Minimum direct gaps in a set of crystals that contain oxygen

Below are the minimum direct gaps of 18 crystals that contain oxygen. They were calculated with HSE06@PBE. The program was GPAW. The structures used here were not relaxed with the same method. Their relaxation had been done with r2SCAN. Mean atomic mass comes directly from the formula. The calculations do not produce it.

```
crystal             minimum direct gap (eV)  mean atomic mass (u)
Bi2SeO2 (I4/mmm)                        2.1                105.79
SrBi2O6 (P-31m)                         2.9                 66.84
Zr2SnPbO6 (Pmm2)                        2.5                 60.44
HfSnO4 (P2_1/m)                         4.6                 60.20
YTaO4 (P-4m2)                           4.7                 55.64
ZrHfO4 (P-42_1m)                        5.7                 55.62
SnO2 (I4_1/amd)                         3.8                 50.24
SiSn2PbO8 (P2)                          2.6                 50.06
ZnGe2O3 (C2/m)                          3.1                 43.11
Y3NbO7 (Cmmm)                           4.8                 42.87
YOF (half-Heusler)                      7.7                 41.30
YNbO4 (P2_1/c)                          4.1                 40.97
YNbO4 (C2/c)                            5.8                 40.97
YAlGaInO6 (R3)                          4.6                 39.64
YAsO4 (I4_1/amd)                        6.0                 37.97
CaO2 (I4/mmm)                           5.3                 24.03
Al2SiO5 (C2/c)                          7.9                 20.26
NaHO (P2_1/m)                           4.8                 13.33
```

The largest minimum direct gap belongs to Al2SiO5. The smallest minimum direct gap belongs to Bi2SeO2. Where the minimum direct gap is larger, the mean atomic mass is usually lower. ZrHfO4 and YNbO4 (P2_1/c) go against this tendency. The minimum direct gap of ZrHfO4 is larger, at 5.7 eV against 4.1 eV. Yet its mean atomic mass is higher, at 55.62 u against 40.97 u. 4 crystals in the table contain tin. Their mean minimum direct gap is 3.4 eV. The mean for the other crystals is 5.0 eV.